Density of states near the Fermi level and change in volume per atom for a set of point defects in crystals that contain tantalum

We start with a table of 12 point defects in crystals that contain tantalum. Its columns show the density of states near the Fermi level and change in volume per atom, each calculated with VASP at the rev-vdW-DF2 level.

```
crystal     crystal structure                      defect  DOS within 0.4 eV of the Fermi level (states/eV per atom)  change in volume (%)
TaReMo2S8                Pmm2  Cl-doped, cell of 24 atoms                                                      0.364                 0.694
TaMoTe2Se2               P3m1  In-doped, cell of 24 atoms                                                      0.684                 3.074
Ta3MoSe8                   Cm                     12.5% P                                                      0.587                -0.999
TaWSe4                  P-6m2  Sb-doped, cell of 24 atoms                                                      0.524                 4.127
HfTaSe4                 P-3m1  Nb-doped, cell of 24 atoms                                                      0.362                -0.025
TaMoSe4                 P-6m2   W-doped, cell of 24 atoms                                                      0.371                 0.064
Hf2TaSe6                P-3m1  Sb-doped, cell of 36 atoms                                                      0.286                 0.537
TaNbTe2SeS               P3m1   P-doped, cell of 36 atoms                                                      0.741                 0.317
TaWTe2Se2               P-6m2  Al-doped, cell of 24 atoms                                                      0.593                 0.997
TaWS4                   P-6m2  La-doped, cell of 24 atoms                                                      0.295                 5.774
TaWMo2Se8               P-6m2  Cr-doped, cell of 36 atoms                                                      0.238                -0.745
TaPtSe4                 P-3m1  In-doped, cell of 24 atoms                                                      0.483                 1.599
```

The highest density of states near the Fermi level in this table is that of P-doped TaNbTe2SeS, 0.741 states/eV per atom, while the lowest is that of Cr-doped TaWMo2Se8, 0.238 states/eV per atom. Sorting the table by change in volume per atom does not put the density of states near the Fermi level into any recognisable order. Among the crystals in the table, 3 contain tellurium. Their mean density of states near the Fermi level is 0.673 states/eV per atom, whereas the mean for the others is 0.390 states/eV per atom.